Table of calculated electron affinity, ionisation energy and band gap for films with (110) faces

The table lists the calculated electron affinity, ionisation energy and band gap of 12 films with (110) faces. All values were obtained with HSE06@PBE in GPAW. The geometries were not relaxed in these calculations but had been optimized earlier with PBEsol.

```
crystal         crystal structure                     film  electron affinity (eV)  ionisation energy (eV)  band gap (eV)
SnSeS(110)                   Imma                   13.3 Å                    5.15                   6.360          1.214
BAs(110)              zinc blende                   11.8 Å                    4.54                   5.451          0.908
BC2N(110)                  P222_1                    7.7 Å                    4.33                   5.616          1.283
PbTe(110)               rock salt                   11.4 Å                    4.11                   4.661          0.551
BN(110)                         –    8 Å, B at the surface                    3.60                   7.503          3.908
Pb5Te2Se3(110)               C2/m                    8.3 Å                    3.56                   4.997          1.441
ZnSe(110)             zinc blende                    6.0 Å                    3.44                   6.338          2.897
RbInS2(110)                 I-42d                    7.8 Å                    2.47                   5.570          3.099
MgO(110)                        –  12 Å, Mg at the surface                    2.27                   5.980          3.714
ZrO2(110)                I4_1/amd                    4.2 Å                    1.81                   6.523          4.717
BeO(110)                 P4_2/mnm                    4.9 Å                    1.80                   8.617          6.815
BaO(110)                rock salt                    7.8 Å                    0.96                   3.839          2.876
```

With 8.617 eV, BeO(110) has the highest ionisation energy of all crystals in the table, whereas the ionisation energy of BaO(110) is lowest, at 3.839 eV. The band gaps and ionisation energies in the table are broadly correlated: crystals with a larger band gap mostly show a higher ionisation energy. An exception to this trend is RbInS2(110): its band gap is larger than that of SnSeS(110) (3.099 eV vs 1.214 eV), yet its ionisation energy is lower (5.570 eV vs 6.360 eV). The tendency is also not followed by BaO(110) and BAs(110). A larger band gap is computed for BaO(110) (2.876 eV) than for BAs(110) (0.908 eV), whereas the ionisation energy of BaO(110), 3.839 eV, is lower than that of BAs(110), 5.451 eV. ZnSe(110) and BaO(110) have nearly the same band gap (2.897 eV and 2.876 eV), but their ionisation energies differ clearly (6.338 eV and 3.839 eV).